Transverse speed of sound and formation energy of crystals of space group P4/mmm, calculated values

The following table gives transverse speed of sound and formation energy for 11 crystals of space group P4/mmm. The values were obtained from SevenNet-l3i5 calculations performed with SevenNet.

```
crystal     transverse speed of sound (km/s)  formation energy (eV/atom)
CuAgCl2                                 1.17                      -0.282
CuIr                                    1.40                       0.282
CoNiPt6                                 2.08                      -0.072
NbV3                                    2.43                       0.053
Mn2CoPt                                 2.43                      -0.224
NbNi2Rh                                 2.50                      -0.328
Sr2CaRu3O9                              2.99                      -1.705
Ba3HfNb2O9                              3.38                      -2.956
Ba3ZrNb2O9                              3.50                      -2.905
ZrTiGe2O6                               3.54                      -1.934
Ba3ZrHf2O9                              3.58                      -3.331
```

The transverse speed of sound ranges from 1.17 km/s for CuAgCl2 to 3.58 km/s for Ba3ZrHf2O9. Formation energy and transverse speed of sound broadly run against each other in this set, with a higher formation energy usually matched by a lower transverse speed of sound.

The tendency does not hold for NbV3 compared with CuAgCl2. Although the formation energy of NbV3 is higher, 0.053 eV/atom as opposed to -0.282 eV/atom, its transverse speed of sound of 2.43 km/s is higher than the 1.17 km/s of CuAgCl2. A further exception concerns ZrTiGe2O6 and Ba3HfNb2O9. ZrTiGe2O6 has the higher formation energy (-1.934 eV/atom against -2.956 eV/atom), yet its transverse speed of sound (3.54 km/s) is higher than that of Ba3HfNb2O9 (3.38 km/s). A mean transverse speed of sound of 3.40 km/s is found for the 5 entries that contain oxygen, as against 2.00 km/s for the others.